Table of formation energy, minimum optical phonon frequency and maximum zone-centre phonon frequency without LO shift for crystals of space group Cmmm

The table below lists the formation energy, minimum optical phonon frequency and maximum zone-centre phonon frequency without LO shift of 18 crystals of space group Cmmm, calculated with MACE-MPA-0 in MACE.

```
crystal       formation energy (eV/atom)  min. optical phonon at Γ (cm⁻¹)  max. phonon at Γ, no LO shift (cm⁻¹)
Ge7SnSe4S4                         -0.22                           -121.3                                   210
SrLi2TaNbSe7                       -0.91                            -87.6                                   321
TiRuPb4O8                          -1.59                            -78.6                                   709
NbSnS4                             -0.52                            -59.4                                   338
In3Ni2Au                           -0.18                             50.7                                   197
LaGa2Pd                            -0.77                             53.1                                   195
Zr2InCuAu                          -0.37                             58.6                                   219
TiTaS4                             -1.05                             61.4                                   380
ZrTiSi2                            -0.54                             61.5                                   336
Ba3ZrHf2O9                         -3.48                             76.6                                   741
ZrHf2N                             -0.92                             77.7                                   401
Ni5Pd2Pt                            0.01                             85.0                                   234
NbW3                               -0.06                             88.7                                   219
NbRu3O8                            -1.54                             89.3                                   643
InFe5                               0.16                             93.8                                   280
CoNiCu2                             0.13                             93.9                                   262
IrSnO4                             -1.29                             96.8                                   682
TiNbAl2                            -0.37                            118.8                                   286
```

There is a general tendency for the maximum zone-centre phonon frequency without LO shift to be lower when the formation energy is higher. Compared with LaGa2Pd, InFe5 has a higher formation energy (0.16 eV/atom versus -0.77 eV/atom) but a higher maximum zone-centre phonon frequency without LO shift (280 cm⁻¹ versus 195 cm⁻¹), contrary to the general pattern. Separating the 4 crystals that contain oxygen from the rest gives mean formation energy values of -1.98 eV/atom and -0.40 eV/atom respectively. Among these crystals, InFe5 shows the highest formation energy (0.16 eV/atom), while Ba3ZrHf2O9 shows the lowest (-3.48 eV/atom). The phonon table reports imaginary frequencies as negative values, and any such value indicates that the structure is not stable in this form. Such calculations leave open whether all the crystals listed can be made, and some exist only as theoretical structures.